The values in this table are calculated density and volume per atom for 11 crystals of two elements, obtained with BLYP+D3(BJ) as implemented in VASP 6.6.1. The mean atomic mass is taken from the formula rather than from the calculations.

```
crystal	structure	density (g/cm³)	mean atomic mass (u)	volume per atom (Å³)
AlN	zinc blende	3.3	20.5	10.3
LaH3	Fm-3m	5.7	35.5	10.4
Mn3Si	Fm-3m	7.3	48.2	10.9
CaO	rock salt	3.4	28.0	13.6
Ta3N	P-3m1	15.9	139.2	14.6
Li2Se	antifluorite	3.3	31.0	15.7
PtS2	CdI2 type	8.2	86.4	17.4
CuI	P4/nmm	6.3	95.2	24.9
PtTe	zinc blende	10.0	161.3	26.8
LaIn	CsCl type	7.1	126.9	29.8
BiTe	R-3m	8.5	168.3	32.7
```

Crystals with a larger volume per atom mostly have a higher mean atomic mass as well. CaO and LaH3 go against this tendency. The volume per atom of CaO is larger (13.6 Å³ against 10.4 Å³), yet its mean atomic mass is lower: 28.0 u against 35.5 u. BiTe has the largest volume per atom, 32.7 Å³, while AlN has the smallest, 10.3 Å³.